I calculated the work function and density of states near the Fermi level of 14 films with (10-10) faces with LDA in VASP, and the table below lists the results. I used structures relaxed with PBEsol as input for these calculations.

```
crystal,crystal structure,film,work function (eV),DOS within 0.2 eV of the Fermi level (states/eV per atom)
PdRu(10-10),–,"9 Å, Ru at the surface",5.62,1.86
PdSe(10-10),NiAs type,13.3 Å,5.46,0.54
Pd3PtTe2Se2(10-10),–,"7 Å, Se at the surface",5.45,0.67
Ni3Te2Se(10-10),–,"10 Å, Se at the surface",5.30,0.61
Cu(10-10),hcp,13.1 Å,5.02,0.35
VP(10-10),NiAs type,10.7 Å,4.99,0.88
Ta2NbN3(10-10),–,"9 Å, N at the surface",4.92,0.52
NiTe(10-10),–,"10 Å, Te at the surface",4.87,0.58
MnFeTe2(10-10),P-3m1,14.1 Å,4.84,0.81
Ta2NbC3(10-10),P-3m1,10.9 Å,4.47,0.43
Zr2HfN3(10-10),P-3m1,11.1 Å,4.01,0.38
CaNi2Si(10-10),P6_3/mmc,6.8 Å,3.71,0.73
Nb2C(10-10),CdI2 type,10.8 Å,3.55,0.72
La(10-10),hcp,9.5 Å,3.27,1.88
```

The largest work function here belongs to PdRu(10-10), at 5.62 eV. At the other end is La(10-10), with 3.27 eV. The density of states near the Fermi level and the work function appear unrelated here.